### Computed values of outward shift of the neighbours, defect formation energy and maximum shift of a host atom for point defects in crystals that contain silicon

We start with 9 point defects in crystals that contain silicon. Their outward shift of the neighbours, defect formation energy and maximum shift of a host atom were calculated with PET-MAD-S 1.6+D3(BJ) in UPET, and the table shows the results.

```
crystal     crystal structure                                                                      defect  mean outward shift of neighbours (Å)  defect formation energy (eV)  max. shift of a host atom (Å)
HfPtSi                   Pnma                                                Hf vacancy, cell of 23 atoms                                 −0.03                         3.788                           0.13
Ti2Pt2SiGe                R3m                                                Ge vacancy, cell of 23 atoms                                  0.03                         3.612                           0.04
SiGe4                    C2/m                                                Si vacancy, cell of 29 atoms                                 −0.34                         2.524                           0.39
SiC                      Cmmm                                          C-on-Si antisite, cell of 28 atoms                                 −0.27                         2.142                           0.28
NaSi2                  P4_132                                         Na-on-Si antisite, cell of 24 atoms                                  0.22                         0.796                           0.53
SiGe2Sn                 I-42d  Ge-on-Sn antisite, −3% biaxial strain in the (001) plane, cell of 32 atoms                                 −0.12                        −0.084                           0.12
SiGeSnN4                   Pm                           Ge-on-Sn antisite (site 1 of 2), cell of 28 atoms                                 −0.17                        −1.647                           0.26
SiGe5N8                    Pm                           Si-on-Ge antisite (site 5 of 5), cell of 28 atoms                                 −0.08                        −2.482                           0.09
Si3Ge3N8                 R-3m                                         Si-on-Ge antisite, cell of 28 atoms                                 −0.06                        −2.637                           0.06
```

We looked for a connection between maximum shift of a host atom and defect formation energy in these data but found none that is clear. The Hf vacancy in HfPtSi stands out with the highest defect formation energy in the table (3.788 eV), while the lowest defect formation energy belongs to the Si-on-Ge antisite in Si3Ge3N8 (−2.637 eV). Averaged over the 3 crystals that contain nitrogen, the defect formation energy is −2.255 eV. For the remaining crystals the average is 2.130 eV. The defect energies in this report are for neutral defects, with atoms exchanged with the pure elements.